Calculated values of band gaps for crystals that contain selenium

We calculated the band gaps of 7 crystals that contain selenium with PW91, using VASP, and collect the results in the table below. The geometries underlying these results were relaxed with rVV10 in a preceding step. The mean atomic mass listed in the table is not a calculated quantity but follows directly from the chemical formula.

| crystal | structure | mean atomic mass (u) | band gap (eV) |
|---|---|---|---|
| SnPbTeSe | R3m | 133 | 0.26 |
| HgSnTeSe | R3m | 131 | 0.00 |
| CdSnTeSe | R3m | 109 | 0.00 |
| PdSe2O5 | C2/c | 43 | 0.76 |
| PtSe2O5 | C2/c | 54 | 0.72 |
| GeSnTeSe | R3m | 99 | 0.49 |
| PdPtSe4O10 | P-1 | 49 | 0.60 |

Averaged over the 4 crystals that contain tellurium, the band gap is 0.19 eV, against 0.69 eV for the others. In general, the mean atomic mass decreases as the band gap increases, so that a larger band gap mostly goes with a lower mean atomic mass. For SnPbTeSe and CdSnTeSe the trend is reversed: SnPbTeSe has the larger band gap of the two (0.26 eV against 0.00 eV), while its mean atomic mass is higher (133 u against 109 u).